Calculated values of formation energy and band gap for 10 crystals of space group Amm2 that contain oxygen are collected in the table. The calculations used r2SCAN in VASP 6.6.1. Mean atomic masses are taken from the formula and are not results of the calculations.

\begin{tabular}{lrrr}
\hline
crystal & formation energy (eV/atom) & mean atomic mass (u) & band gap (eV) \\
\hline
ZnCu5O6 & -0.77 & 39.93 & 0.00 \\
Mg2ZnHgO4 & -1.87 & 47.32 & 1.03 \\
SrCa5V4O14 & -3.05 & 29.82 & 0.00 \\
Sr2CaV2O7 & -3.06 & 35.77 & 0.00 \\
BaCaZrNbO6 & -3.32 & 45.75 & 0.00 \\
CsScHf2O6 & -3.37 & 63.08 & 3.94 \\
RbScHf2O6 & -3.43 & 58.34 & 3.92 \\
KScHf2O6 & -3.45 & 53.70 & 3.92 \\
La3AlO6 & -3.57 & 53.97 & 3.48 \\
Zr2HfTiO8 & -3.64 & 44.73 & 3.17 \\
\hline
\end{tabular}

On average, the band gap is 3.74 eV for the 4 crystals that contain hafnium and 0.75 eV for the others. Crystals with a higher mean atomic mass mostly have a larger band gap as well, though not without exceptions. Against the trend, the band gap of Mg2ZnHgO4 (1.03 eV) is smaller than that of Zr2HfTiO8 (3.17 eV), even though the mean atomic mass of Mg2ZnHgO4 is higher, 47.32 u against 44.73 u.